Below: maximum gap near the Fermi level, outward shift of the neighbours and defect formation energy for 10 point defects in crystals that contain yttrium, as calculated with PBE in the unnamed plane-wave code.

```json
[
  {"crystal": "Y2ScAlN4", "crystal structure": "R3m", "defect": "N vacancy (site 1 of 8), cell of 47 atoms", "max. gap near the Fermi level (eV)": 0.20, "mean outward shift of neighbours (Å)": 0.067, "defect formation energy (eV)": 3.3},
  {"crystal": "YAlO3", "crystal structure": "Pnma", "defect": "Al-on-Y antisite, cell of 40 atoms", "max. gap near the Fermi level (eV)": 4.91, "mean outward shift of neighbours (Å)": -0.086, "defect formation energy (eV)": 3.5},
  {"crystal": "YScGaN3", "crystal structure": "P3m1", "defect": "N vacancy (next to 3 Sc and 3 Y), cell of 23 atoms", "max. gap near the Fermi level (eV)": 0.39, "mean outward shift of neighbours (Å)": 0.055, "defect formation energy (eV)": 3.9},
  {"crystal": "YSc4InN6", "crystal structure": "C2", "defect": "In-on-Sc antisite (site 1 of 4), cell of 36 atoms", "max. gap near the Fermi level (eV)": 0.99, "mean outward shift of neighbours (Å)": 0.064, "defect formation energy (eV)": 4.6},
  {"crystal": "Y2O3", "crystal structure": "Ia-3", "defect": "Y vacancy (site 1 of 2), cell of 39 atoms", "max. gap near the Fermi level (eV)": 4.06, "mean outward shift of neighbours (Å)": 0.246, "defect formation energy (eV)": 4.6},
  {"crystal": "YGaIn2O6", "crystal structure": "R3", "defect": "Ga-on-Y antisite, cell of 40 atoms", "max. gap near the Fermi level (eV)": 1.69, "mean outward shift of neighbours (Å)": -0.166, "defect formation energy (eV)": 4.9},
  {"crystal": "Y2Si2O7", "crystal structure": "C2/m", "defect": "O vacancy (site 2 of 3), cell of 32 atoms", "max. gap near the Fermi level (eV)": 4.17, "mean outward shift of neighbours (Å)": -0.297, "defect formation energy (eV)": 5.6},
  {"crystal": "YSc2InN4", "crystal structure": "R3m", "defect": "Y vacancy, cell of 31 atoms", "max. gap near the Fermi level (eV)": 1.08, "mean outward shift of neighbours (Å)": 0.135, "defect formation energy (eV)": 7.9},
  {"crystal": "YSc4N5", "crystal structure": "C2/m", "defect": "Y vacancy, cell of 49 atoms", "max. gap near the Fermi level (eV)": 0.46, "mean outward shift of neighbours (Å)": 0.122, "defect formation energy (eV)": 8.2},
  {"crystal": "LaYGeO5", "crystal structure": "Pc", "defect": "Ge vacancy (site 1 of 2), cell of 31 atoms", "max. gap near the Fermi level (eV)": 2.59, "mean outward shift of neighbours (Å)": 0.358, "defect formation energy (eV)": 8.8}
]
```

The Al-on-Y antisite in YAlO3 came out with the largest maximum gap near the Fermi level (4.91 eV), while the N vacancy in Y2ScAlN4 had the smallest maximum gap near the Fermi level (0.20 eV). No clear tendency linked the defect formation energy to the maximum gap near the Fermi level among these crystals. The mean maximum gap near the Fermi level was 3.48 eV among the 5 crystals that contain oxygen and 0.62 eV among the rest.